## Table of band gap and electron affinity for films that contain cadmium

Below are calculated band gap and electron affinity for 7 films that contain cadmium. Method: PBE+D4, program: CP2K. All structures come from an earlier relaxation with PBE.

```
crystal,crystal structure,film,band gap (eV),electron affinity (eV)
Cd3Br4F2(100),I4/mmm,12.2 Å,1.8,5.3
Cd5Te2S3(100),I-4m2,6.6 Å,1.1,4.0
CdAs(001),Pbca,8.2 Å,0.7,3.8
HgCdSe2(11-20),P3m1,8.8 Å,1.2,4.4
ZnCdO2(11-20),P3m1,6.9 Å,0.9,4.9
BaCd2Sb2(11-20),P-3m1,7.3 Å,0.5,3.3
ZnCdHg2S4(010),Cm,8.2 Å,1.2,4.6
```

Cd3Br4F2(100) has the largest electron affinity in the table at 5.3 eV, and BaCd2Sb2(11-20) the smallest at 3.3 eV. Crystals with a larger electron affinity mostly have a larger band gap as well, though not in every case. Compare ZnCdO2(11-20) and HgCdSe2(11-20): ZnCdO2(11-20) has an electron affinity of 4.9 eV and HgCdSe2(11-20) one of 4.4 eV, so ZnCdO2(11-20) has the larger electron affinity. Its band gap is smaller, though: 0.9 eV for ZnCdO2(11-20), 1.2 eV for HgCdSe2(11-20).